**Results for crystals that contain nickel: shear modulus and transverse speed of sound**

GPAW was used with PBEsol to calculate the shear modulus and transverse speed of sound of 17 crystals that contain nickel. The table gives the results.

```
crystal,shear modulus (GPa),transverse speed of sound (km/s)
K4NiPdAs4 (C2/m),13,1.834
K2NiAs2 (Cmcm),13,1.889
Ni3Pb2O2 (R-3m),29,1.762
SrNi2O6 (P-31m),39,2.919
NiF2 (rutile),40,2.854
NiSb (NiAs type),57,2.521
Y3ScNi4Bi4 (P-43m),57,2.509
NiCu3 (Cu3Au type),61,2.555
AlNi (R-3m),68,3.415
Al2NiCu (P-6m2),69,3.463
ZrNi3 (Cu3Au type),72,2.864
ZrTi3Ni4Sn4 (P-43m),76,3.171
ScNiP (half-Heusler),78,3.927
VNiSi (half-Heusler),80,3.743
Ni3Cu (Cu3Au type),92,3.136
TiNiSi (half-Heusler),101,4.357
Ni3Pt (Cu3Au type),103,2.800
```

Where the shear modulus is higher, the transverse speed of sound is mostly higher too. Ni3Pt and Al2NiCu break the tendency. With 103 GPa, the shear modulus of Ni3Pt is higher than the 69 GPa of Al2NiCu. Its transverse speed of sound, 2.800 km/s, is lower than the 3.463 km/s of Al2NiCu. The transverse speed of sound is highest for TiNiSi and lowest for Ni3Pb2O2. The values are 4.357 km/s and 1.762 km/s. With 101 GPa and 103 GPa, the shear modulus of TiNiSi and Ni3Pt is nearly the same. The transverse speed of sound of TiNiSi is 4.357 km/s, that of Ni3Pt is 2.800 km/s.